**Table of density of states near the Fermi level and change in volume per atom across point defects in crystals that contain oxygen**

Using rev-vdW-DF2 in VASP 6.6.1, we computed the density of states near the Fermi level and change in volume per atom of 7 point defects in crystals that contain oxygen. The table summarizes what came out.

```
crystal  crystal structure                                           defect  DOS within 0.4 eV of the Fermi level (states/eV per atom)  change in volume (%)
CuSn5O6               P4mm                                           10% Ga                                                      0.174                  -2.0
SnO                   Pmmn  25% Ga, −1.6% biaxial strain in the (100) plane                                                      0.192                  -5.2
CuSn3O4               P4mm                       Li-doped, cell of 32 atoms                                                      0.195                  -0.5
CuSnO2                P4mm                                         12.5% Ga                                                      0.262                   0.6
Ca3InO               Pm-3m                                         16.7% Na                                                      0.502                  -0.2
VClO                  Pmmn                                           25% Co                                                      0.645                  -1.6
NiO              rock salt                       Sb-doped, cell of 32 atoms                                                      0.664                   5.8
```

The largest change in volume per atom in the table belongs to Sb-doped NiO, and the smallest change in volume per atom belongs to SnO with 25% Ga. The table shows a positive tendency between change in volume per atom and density of states near the Fermi level. A larger change in volume per atom mostly comes with a higher density of states near the Fermi level.

A counterexample: CuSnO2 with 12.5% Ga (change in volume per atom 0.6 %, density of states near the Fermi level 0.262 states/eV per atom) and VClO with 25% Co (change in volume per atom -1.6 %, density of states near the Fermi level 0.645 states/eV per atom). The change in volume per atom of CuSnO2 with 12.5% Ga is larger, yet its density of states near the Fermi level is lower. Splitting the table by whether the crystals contain tin gives a mean change in volume per atom of -1.8 % for those 4 crystals and 1.3 % for the rest.